Point defects in crystals that contain silicon compared by maximum atomic spin moment and gap between filled and empty levels

We calculate the maximum atomic spin moment and gap between filled and empty levels of 8 point defects in crystals that contain silicon. We use r2SCAN+D3(BJ) and run the calculations in VASP 6.6.1. The table below shows the results. The crystal structures come from an earlier relaxation with PBEsol.

| crystal | crystal structure | defect | max. spin moment of an atom (μB) | gap between filled and empty levels (eV) |
|---|---|---|---|---|
| SiO2 | C2 | Si vacancy (site 1 of 3), cell of 23 atoms | 0.873 | 1.20 |
| In2Si2O7 | C2/m | Bi-doped, cell of 33 atoms | 0.256 | 0.75 |
| Si3Ge3N8 | Pm | Si vacancy (site 1 of 3), cell of 27 atoms | 0.750 | 0.15 |
| Si2GeN4 | Pm | Ge vacancy (site 2 of 2), cell of 27 atoms | 0.746 | 0.02 |
| Si3N4 | P31c | S-doped, cell of 28 atoms | 0.071 | 0.00 |
| Si5GeN8 | R-3m | C-doped, cell of 28 atoms | 0.341 | 0.00 |
| Si5SnC6 | R3 | Bi-doped, cell of 48 atoms | 0.099 | 0.00 |
| Ge2SiN4 | I-42d | Ga-doped, cell of 28 atoms | 0.085 | 0.00 |

As a rule, a larger maximum atomic spin moment comes with a larger gap between filled and empty levels. The rule is a tendency, not a law. An exception is the Ge vacancy in Si2GeN4 against Bi-doped In2Si2O7. Its maximum atomic spin moment is larger (0.746 μB against 0.256 μB), yet its gap between filled and empty levels is smaller (0.02 eV against 0.75 eV).